We collect here the maximum shift of a host atom and outward shift of the neighbours of 9 point defects in crystals that contain rhenium. Each value was computed with r2SCAN using the unnamed code.

\begin{tabular}{lrrrr}
\hline
crystal & crystal structure & defect & max. shift of a host atom (Å) & mean outward shift of neighbours (Å) \\
\hline
Re & hcp & Re vacancy, cell of 47 atoms & 0.050 & -0.029 \\
HfReSi & P-62m & Hf-on-Re antisite, cell of 27 atoms & 0.095 & 0.065 \\
ZrRe2 & P6\_3/mmc & Re vacancy (site 1 of 2), cell of 35 atoms & 0.084 & -0.054 \\
NbReMoS6 & – & S vacancy (next to 2 Mo and 1 Nb), sheet, cell of 26 atoms & 0.074 & -0.016 \\
TiReSi & P-62m & Re-on-Si antisite (6-fold site), cell of 27 atoms & 0.099 & 0.079 \\
HfRe2 & P6\_3/mmc & Hf-on-Re antisite (site 2 of 2), cell of 36 atoms & 0.067 & 0.046 \\
Re2C & P6\_3/mmc & Re vacancy, cell of 23 atoms & 0.116 & 0.022 \\
Re3MoTe4S4 & R3m & Mo-on-Te antisite (next to 3 Re), cell of 48 atoms & 0.098 & 0.034 \\
Re7B3 & P6\_3mc & Re vacancy (site 1 of 3), cell of 39 atoms & 0.143 & -0.143 \\
\hline
\end{tabular}

The Re-on-Si antisite in TiReSi shows the largest outward shift of the neighbours in the table, with 0.079 Å. The Re vacancy in Re7B3 lies at the other end, with −0.143 Å. Within this table, the maximum shift of a host atom and the outward shift of the neighbours show no evident correlation.